Below are the density, effective hole mass, volume per atom and band gap of 11 crystals of space group C2/m. None of these numbers comes from experiment. They were all calculated in CP2K 2026.2 at the LDA level. With LDA, calculated band gaps usually come out below the measured ones. Keep in mind that LDA tends to underestimate volumes a little. So its densities are slightly too high.

| crystal | density (g/cm³) | hole mass (mₑ) | volume per atom (Å³) | band gap (eV) |
|---|---|---|---|---|
| AlGaO3 | 4.9 | 4.0 | 9.8 | 3.5 |
| YAl2GaN4 | 5.6 | 0.5 | 9.9 | 1.7 |
| ScGaO3 | 5.1 | 1.9 | 10.7 | 4.0 |
| Sc6GaInN8 | 5.4 | 0.3 | 10.9 | 0.5 |
| MgAs2O6 | 4.2 | 3.0 | 11.9 | 2.3 |
| Y2ScGaN4 | 6.0 | 0.5 | 12.1 | 0.4 |
| CaMg2Hg3O6 | 7.7 | 1.2 | 14.1 | 2.0 |
| FeTe2C2N2 | 4.9 | 1.8 | 17.6 | 0.6 |
| Ga2Se5 | 5.4 | 0.7 | 23.6 | 0.9 |
| Pb5Te4S | 8.6 | 0.1 | 30.3 | 0.4 |
| CdSnI2Br2 | 5.3 | 0.9 | 33.5 | 1.6 |

A rough rule holds in this set. A larger effective hole mass tends to come with a lower density. Treat it as a tendency only. Not every pair follows the trend. For CaMg2Hg3O6 the effective hole mass is 1.2 mₑ and the density is 7.7 g/cm³. For Sc6GaInN8 they are 0.3 mₑ and 5.4 g/cm³. So CaMg2Hg3O6 has the larger effective hole mass, but its density is higher. Which crystal has the highest density? It is Pb5Te4S, at 8.6 g/cm³. The lowest belongs to MgAs2O6, at 4.2 g/cm³.